Project table of crystals that contain indium with maximum zone-centre phonon frequency without LO shift and Poisson's ratio

For this entry we calculated the maximum zone-centre phonon frequency without LO shift and Poisson's ratio of 12 crystals that contain indium, using MACE-MPA-0 as implemented in MACE 0.3.16.

```
crystal,structure,"max. phonon at Γ, no LO shift (cm⁻¹)",Poisson's ratio
Sc3AlIn2N6,C2/m,557.8,0.2434
Sc3Al2InN6,C2/m,580.3,0.2477
InN,rock salt,212.2,0.2674
Li2In2SiGe3O12,P1,928.5,0.2883
ScAlGaInO6,R3,645.6,0.2902
In2PCl,Pmn2_1,253.7,0.2977
LuGa2InO6,P-3m1,662.8,0.3079
In2PbO4,Cc,596.3,0.3099
CrIn2TeO8,Cmmm,702.2,0.3105
AlGaInAs3,Cm,328.2,0.3130
La2InBiO6,P-6m2,589.9,0.3391
In3Cu4Sn,Pmm2,174.7,0.3763
```

As far as this table goes, the Poisson's ratio and the maximum zone-centre phonon frequency without LO shift are not related in any obvious way. The Poisson's ratio barely differs between CrIn2TeO8 (0.3105) and AlGaInAs3 (0.3130). The maximum zone-centre phonon frequency without LO shift does: 702.2 cm⁻¹ against 328.2 cm⁻¹.